# Results for point defects in crystals that contain oxygen: distance to the site's neighbours, maximum atomic spin moment and maximum gap near the Fermi level

The table below lists the distance to the site's neighbours, maximum atomic spin moment and maximum gap near the Fermi level of 12 point defects in crystals that contain oxygen. All values were calculated with PBEsol in VASP.

| crystal | crystal structure | defect | mean distance to neighbours (Å) | max. spin moment of an atom (μB) | max. gap near the Fermi level (eV) |
|---|---|---|---|---|---|
| Zn2SiO4 | I-42d | Ga-doped, cell of 28 atoms | 1.839 | 0.104 | 2.43 |
| ZrO2 | P4_2/nmc | Y-doped, cell of 24 atoms | 2.265 | 0.058 | 4.05 |
| AlInO3 | R32 | N-doped, cell of 40 atoms | 2.050 | 0.461 | 1.47 |
| SiO2 | P4_12_12 | Bi-doped, cell of 24 atoms | 2.102 | 0.238 | 4.10 |
| BaSnO3 | cubic perovskite | 25% Fe | 1.982 | 3.206 | 0.31 |
| Si2N2O | Cmc2_1 | 25% P | 2.202 | 0.343 | 3.15 |
| MgZnO2 | P3m1 | 12.5% Cu | 1.983 | 0.567 | 0.81 |
| CuRhO2 | R-3m | Ni-doped, cell of 28 atoms | 1.814 | 0.454 | 0.36 |
| Mg3Al2O6 | R3m | 16.7% N | 2.014 | 0.645 | 1.43 |
| ScNbPb2O6 | Amm2 | 8.33% N | 2.208 | 0.417 | 1.88 |
| ScAl2GaO6 | R3 | Zn-doped, cell of 40 atoms | 2.090 | 0.086 | 4.28 |
| ScZnAlO4 | R3m | Cu-doped, cell of 28 atoms | 1.978 | 0.588 | 2.30 |

As a rule, where the maximum atomic spin moment is larger, the maximum gap near the Fermi level is smaller. The maximum atomic spin moment of Cu-doped ScZnAlO4 is larger than that of Ni-doped CuRhO2, 0.588 μB compared with 0.454 μB, and still its maximum gap near the Fermi level is larger: 2.30 eV for Cu-doped ScZnAlO4, 0.36 eV for Ni-doped CuRhO2. The maximum gap near the Fermi level spans from 0.31 eV for BaSnO3 with 25% Fe to 4.28 eV for Zn-doped ScAl2GaO6.